Values of volume per atom and density are given for 15 elemental crystals. All were calculated with CHGNet 0.3.0 in the chgnet package.

<table>
<tr><th>crystal</th><th>volume per atom (Å³)</th><th>density (g/cm³)</th></tr>
<tr><td>W (fcc)</td><td>16.517</td><td>18.483</td></tr>
<tr><td>Au (bcc)</td><td>18.182</td><td>17.988</td></tr>
<tr><td>Tl (hcp)</td><td>31.533</td><td>10.763</td></tr>
<tr><td>Ag (P6_3/mmc)</td><td>17.986</td><td>9.959</td></tr>
<tr><td>Fe (hcp)</td><td>10.181</td><td>9.108</td></tr>
<tr><td>Ni (bcc)</td><td>10.806</td><td>9.019</td></tr>
<tr><td>Cu (P6_3/mmc)</td><td>11.827</td><td>8.922</td></tr>
<tr><td>Co (bcc)</td><td>11.014</td><td>8.885</td></tr>
<tr><td>Fe (fcc)</td><td>10.679</td><td>8.684</td></tr>
<tr><td>Cr (fcc)</td><td>11.997</td><td>7.197</td></tr>
<tr><td>Sb (P4/mmm)</td><td>30.235</td><td>6.687</td></tr>
<tr><td>Zr (fcc)</td><td>23.417</td><td>6.469</td></tr>
<tr><td>Ti (R-3m)</td><td>17.463</td><td>4.552</td></tr>
<tr><td>Al (fcc)</td><td>16.525</td><td>2.711</td></tr>
<tr><td>Sr (fcc)</td><td>54.842</td><td>2.653</td></tr>
</table>

No clear relation between density and volume per atom is seen in this table. Relation used: density = 1.6605 × (mean atomic mass in u) / (volume per atom in Å³), in g/cm³. Of all entries, W has the highest density, 18.483 g/cm³, and Sr the lowest density, 2.653 g/cm³.